Here we collect calculated values of the change in volume per atom and distance to the site's neighbours for 11 point defects in crystals that contain tin. Every value comes from PBEsol calculations run in Quantum ESPRESSO 7.5.

```json
[
  {"crystal": "SnO2", "crystal structure": "P4_2/mnm", "defect": "P-doped, cell of 24 atoms", "change in volume (%)": 6.23, "mean distance to neighbours (Å)": 2.386},
  {"crystal": "SnC", "crystal structure": "zinc blende", "defect": "25% B", "change in volume (%)": 3.60, "mean distance to neighbours (Å)": 2.220},
  {"crystal": "CdSnO3", "crystal structure": "R32", "defect": "Bi-doped, cell of 30 atoms", "change in volume (%)": 2.01, "mean distance to neighbours (Å)": 2.240},
  {"crystal": "ZrSiGeSnO8", "crystal structure": "Pm", "defect": "12.5% N", "change in volume (%)": 1.93, "mean distance to neighbours (Å)": 1.996},
  {"crystal": "Si6SnC7", "crystal structure": "R3m", "defect": "14.3% B", "change in volume (%)": 1.46, "mean distance to neighbours (Å)": 2.133},
  {"crystal": "Si3Ge2Sn", "crystal structure": "P3m1", "defect": "25% As", "change in volume (%)": 0.91, "mean distance to neighbours (Å)": 2.458},
  {"crystal": "MnNi2Sn", "crystal structure": "Heusler", "defect": "12.5% Mg", "change in volume (%)": 0.80, "mean distance to neighbours (Å)": 2.638},
  {"crystal": "ZrNiSn", "crystal structure": "half-Heusler", "defect": "12.5% Cu", "change in volume (%)": 0.51, "mean distance to neighbours (Å)": 2.664},
  {"crystal": "ZrTiPd2Sn2", "crystal structure": "P-4m2", "defect": "25% Cu", "change in volume (%)": -1.66, "mean distance to neighbours (Å)": 2.648},
  {"crystal": "SnPb4Se5", "crystal structure": "R-3m", "defect": "25% Sb", "change in volume (%)": -1.91, "mean distance to neighbours (Å)": 2.923},
  {"crystal": "Sn", "crystal structure": "P6_3/mmc", "defect": "12.5% P", "change in volume (%)": -6.21, "mean distance to neighbours (Å)": 2.649}
]
```

The distance to the site's neighbours and the change in volume per atom tend to move in opposite directions: a larger distance to the site's neighbours mostly goes with a smaller change in volume per atom. One case running against this is P-doped SnO2, whose distance to the site's neighbours (2.386 Å) exceeds that of ZrSiGeSnO8 with 12.5% N (1.996 Å) while its change in volume per atom (6.23 %) is larger than that of ZrSiGeSnO8 with 12.5% N (1.93 %). The mean distance to the site's neighbours is 2.196 Å among the 3 crystals that contain silicon and 2.546 Å among those that do not.